Calculated defect formation energy, outward shift of the neighbours and maximum shift of a host atom for a set of zirconium vacancies

For 8 zirconium vacancies, the defect formation energy, outward shift of the neighbours and maximum shift of a host atom were computed with r2SCAN in VASP. The table shows them.

```
crystal      crystal structure                                              defect  defect formation energy (eV)  mean outward shift of neighbours (Å)  max. shift of a host atom (Å)
Zr2HfTiN4               P4/mmm                        Zr vacancy, cell of 31 atoms                         3.071                                   0.0                           0.11
ZrCoBi            half-Heusler                        Zr vacancy, cell of 23 atoms                         3.415                                   0.0                           0.04
Zr2CO                   P4/mmm  Zr vacancy (next to 4 C and 2 O), cell of 31 atoms                         4.014                                   0.1                           0.08
ZrNbO4                   P-4m2                        Zr vacancy, cell of 23 atoms                         4.851                                   0.3                           0.34
ZrTa2C3                   Immm                        Zr vacancy, cell of 29 atoms                         5.295                                   0.0                           0.13
Zr3Ta3Al2C4              P-3m1          Zr vacancy (6-fold site), cell of 35 atoms                         5.935                                   0.1                           0.09
ZrC                zinc blende                        Zr vacancy, cell of 31 atoms                         7.496                                   0.4                           0.35
ZrSeO                   P4/nmm                        Zr vacancy, cell of 23 atoms                         9.075                                   0.2                           0.22
```

In most cases, the crystal with the larger outward shift of the neighbours also has the higher defect formation energy. An exception is the Zr vacancy in Zr2CO: its outward shift of the neighbours is larger than that of the Zr vacancy in ZrTa2C3 (0.1 Å against 0.0 Å), yet its defect formation energy is lower (4.014 eV against 5.295 eV). The Zr vacancy in ZrNbO4 is another exception. Its outward shift of the neighbours is larger than that of the Zr vacancy in Zr3Ta3Al2C4 (0.3 Å against 0.1 Å), yet its defect formation energy is lower (4.851 eV against 5.935 eV). The defect formation energy ranges from 3.071 eV for the Zr vacancy in Zr2HfTiN4 to 9.075 eV for the Zr vacancy in ZrSeO. All defects here are neutral. Their energies refer to atoms exchanged with the pure elements.